## Films that contain hydrogen: band gap and ionisation energy

The table lists the band gap and ionisation energy of 10 films that contain hydrogen, calculated with PBE in VASP 6.6.1.

| crystal | crystal structure | film | band gap (eV) | ionisation energy (eV) |
|---|---|---|---|---|
| CsRbH2(11-20) | R-3m | 4.4 Å | 2.32 | 3.21 |
| NaH(110) | rock salt | 8.5 Å | 2.62 | 4.05 |
| LiH(110) | rock salt | 9.8 Å | 2.95 | 4.27 |
| CaHF(110) | half-Heusler | 5.8 Å | 3.70 | 4.65 |
| AlHO2(110) | Pnma | 6.9 Å | 3.12 | 5.93 |
| Ca2HF3(111) | – | 13 Å, H at the surface | 4.58 | 5.98 |
| MgH2(100) | rutile | 11.3 Å | 3.29 | 6.08 |
| AgHF2(10-10) | R-3m | 7.8 Å | 0.66 | 6.10 |
| KBH4(110) | F-43m | 9.5 Å | 5.29 | 6.52 |
| AlH3(11-20) | R-3c | 11.2 Å | 1.73 | 6.59 |

Sorting the crystals by ionisation energy does not produce any clear ordering in band gap. For MgH2(100) and AgHF2(10-10), the ionisation energy differs only slightly (6.08 eV against 6.10 eV), whereas the band gap differs considerably (3.29 eV against 0.66 eV). Among the listed crystals, the band gap is largest for KBH4(110) (5.29 eV) and smallest for AgHF2(10-10) (0.66 eV).